Shear modulus and band gap for a set of crystals of space group Pm-3m

Each of the 20 crystals of space group Pm-3m below was calculated with PBEsol in Quantum ESPRESSO 7.5, and the table gives the resulting shear modulus and band gap.

```json
[
  {"crystal": "K3LiF4", "shear modulus (GPa)": 20.4, "band gap (eV)": 5.7},
  {"crystal": "Li4IBr3", "shear modulus (GPa)": 17.4, "band gap (eV)": 4.7},
  {"crystal": "Rb4Br3F", "shear modulus (GPa)": 7.7, "band gap (eV)": 4.0},
  {"crystal": "K3LiBr4", "shear modulus (GPa)": 9.2, "band gap (eV)": 4.0},
  {"crystal": "K3LiI4", "shear modulus (GPa)": 6.9, "band gap (eV)": 3.4},
  {"crystal": "K4H3Br", "shear modulus (GPa)": 9.8, "band gap (eV)": 3.1},
  {"crystal": "K3TeF", "shear modulus (GPa)": 15.2, "band gap (eV)": 2.5},
  {"crystal": "K3SF", "shear modulus (GPa)": 15.8, "band gap (eV)": 2.5},
  {"crystal": "K3SeF", "shear modulus (GPa)": 15.9, "band gap (eV)": 2.3},
  {"crystal": "Ca3MgS4", "shear modulus (GPa)": 43.5, "band gap (eV)": 2.0},
  {"crystal": "Ba4S3O", "shear modulus (GPa)": 28.0, "band gap (eV)": 1.5},
  {"crystal": "SrCa3Te4", "shear modulus (GPa)": 24.4, "band gap (eV)": 1.4},
  {"crystal": "K3IO", "shear modulus (GPa)": 14.4, "band gap (eV)": 1.1},
  {"crystal": "KAg3Br4", "shear modulus (GPa)": 10.8, "band gap (eV)": 0.6},
  {"crystal": "SrPb3S4", "shear modulus (GPa)": 31.6, "band gap (eV)": 0.3},
  {"crystal": "Ca3GeN", "shear modulus (GPa)": 40.8, "band gap (eV)": 0.0},
  {"crystal": "Ti3PbB", "shear modulus (GPa)": 83.1, "band gap (eV)": 0.0},
  {"crystal": "NbSi3N4", "shear modulus (GPa)": 76.0, "band gap (eV)": 0.0},
  {"crystal": "TiNb3H8", "shear modulus (GPa)": 75.2, "band gap (eV)": 0.0},
  {"crystal": "Mg4N", "shear modulus (GPa)": 40.9, "band gap (eV)": 0.0}
]
```

As a tendency, the crystals with the higher shear moduli are those with the smaller band gaps, with some exceptions. One case against the tendency: K3LiF4 has a shear modulus of 20.4 GPa and KAg3Br4 one of 10.8 GPa, but the band gap of K3LiF4 (5.7 eV) is larger than that of KAg3Br4 (0.6 eV). The tendency also breaks for Li4IBr3 and K4H3Br. The shear modulus is higher for Li4IBr3 (17.4 GPa) than for K4H3Br (9.8 GPa), yet the band gap is larger for Li4IBr3 (4.7 eV) than for K4H3Br (3.1 eV). Averaged over the 9 crystals that contain potassium, the shear modulus is 13.2 GPa. Over the rest it is 42.6 GPa. The series K3SF 15.8 GPa, K3SeF 15.9 GPa, K3TeF 15.2 GPa differs in one element only, taken from successive rows of one group. The shear modulus shows no steady trend.